**Table of maximum shift of a host atom, outward shift of the neighbours and defect formation energy: point defects in crystals that contain nitrogen**

For 9 point defects in crystals that contain nitrogen, the table shows maximum shift of a host atom, outward shift of the neighbours and defect formation energy. These are results of MACE-MPA-0 calculations run in MACE 0.3.16.

| crystal | crystal structure | defect | max. shift of a host atom (Å) | mean outward shift of neighbours (Å) | defect formation energy (eV) |
|---|---|---|---|---|---|
| Al3InN4 | P3m1 | Al vacancy (site 1 of 3), cell of 31 atoms | 0.2 | 0.231 | 8.35 |
| YSc5N6 | P-3m1 | Sc vacancy (site 2 of 3), cell of 35 atoms | 0.2 | 0.189 | 8.08 |
| Y2Al3N5 | R-3m | Al vacancy (site 1 of 2), cell of 39 atoms | 0.2 | 0.159 | 5.71 |
| Sc4InN5 | Immm | N vacancy (site 2 of 3), cell of 29 atoms | 0.2 | 0.080 | 2.24 |
| TaNbN | P31m | Ta vacancy, cell of 26 atoms | 0.1 | 0.032 | 2.51 |
| Si2GeN4 | Pm | N vacancy (site 3 of 8), cell of 27 atoms | 0.1 | -0.057 | 4.74 |
| Zr2Hf2NbN5 | R3m | N vacancy (next to 3 Nb and 3 Zr), cell of 39 atoms | 0.1 | -0.064 | 1.82 |
| Li14P2N6O3 | P-3 | N vacancy, cell of 24 atoms | 0.5 | -0.200 | 3.33 |
| AlGaAsN | R3m | As vacancy, cell of 27 atoms | 0.5 | -0.264 | 0.12 |

- A larger outward shift of the neighbours tends to go with a higher defect formation energy, though not in every case.
- Not every pair follows the tendency. The N vacancy in Sc4InN5 has a larger outward shift of the neighbours than the N vacancy in Si2GeN4 (0.080 Å and -0.057 Å), but its defect formation energy is lower (2.24 eV and 4.74 eV).
- The Al vacancy in Al3InN4 has the highest defect formation energy in the table, at 8.35 eV, and the As vacancy in AlGaAsN the lowest, at 0.12 eV.

The energies refer to neutral defects and to exchange of atoms with the pure elements.